Below are the calculated mean nearest-neighbour distance and density of 11 crystals of space group P4mm. The calculations used PET-MAD-S 1.6 as implemented in UPET. The mean atomic mass depends only on the formula of a crystal and is therefore not part of the calculated results.

```
crystal      mean nearest-neighbour distance (Å)  density (g/cm³)  mean atomic mass (u)
Ca4InBi                                     3.24            3.982                    81
TiCu2W                                      2.59           10.733                    90
Cu2GeBiP                                    2.54            7.332                    88
Cu2GeSbP                                    2.52            6.220                    70
Cu2GeAsP                                    2.46            5.891                    61
In3Au3Sb2N2                                 2.40            9.678                   121
YSc2InN4                                    2.23            5.769                    44
YSc4GaN6                                    2.16            4.980                    35
BaCaTiNbO6                                  2.12            5.405                    41
ZrTiPb2O6                                   2.07            7.918                    65
W3MoO12                                     1.81            6.228                    52
```

Among these crystals, TiCu2W has the highest density, 10.733 g/cm³, and Ca4InBi has the lowest, 3.982 g/cm³. On the whole, density and mean atomic mass rise together in this table: where the density is higher, the mean atomic mass is mostly higher too. The comparison of W3MoO12 with Ca4InBi runs against the tendency: the density of W3MoO12 is higher (6.228 g/cm³ against 3.982 g/cm³), whereas its mean atomic mass is lower (52 u against 81 u). It may seem surprising that Ca4InBi is less dense than W3MoO12 while having heavier atoms. The explanation is the volume per atom: 33.649 Å³ for Ca4InBi against 13.988 Å³ for W3MoO12, which more than makes up for the extra mass. The density rises steadily along Cu2GeAsP 5.891 g/cm³, Cu2GeSbP 6.220 g/cm³, Cu2GeBiP 7.332 g/cm³, a series in which one element moves down its group of the periodic table.

These results do not tell us whether all of the crystals can be made. Some of them exist only on paper.